## Density of states near the Fermi level and work function for films that contain tantalum

For each of 7 films that contain tantalum, the table gives density of states near the Fermi level and work function. These are revPBE results obtained with Quantum ESPRESSO. Geometry relaxation was done separately, with PBEsol.

| crystal | film | DOS within 0.2 eV of the Fermi level (states/eV per atom) | work function (eV) |
|---|---|---|---|
| TaSiAs(0001) | 9 Å, As at the surface | 0.32 | 4.25 |
| TaNbC2(110) | 11 Å, Nb at the surface | 0.35 | 3.44 |
| Ta3W2N5(11-20) | 7 Å, W at the surface | 0.51 | 4.62 |
| TaN(11-20) | 7 Å, Ta at the surface | 0.54 | 4.34 |
| TaAlSi(0001) | 9 Å, Al at the surface | 0.54 | 4.06 |
| TaSiSn(0001) | 9 Å, Sn at the surface | 0.70 | 3.68 |
| TaSi2(0001) | 9 Å, Si at the surface | 0.77 | 4.07 |

No clear connection between density of states near the Fermi level and work function is apparent here. The work function of Ta3W2N5(11-20), 4.62 eV, is the largest in the table. That of TaNbC2(110), 3.44 eV, is the smallest.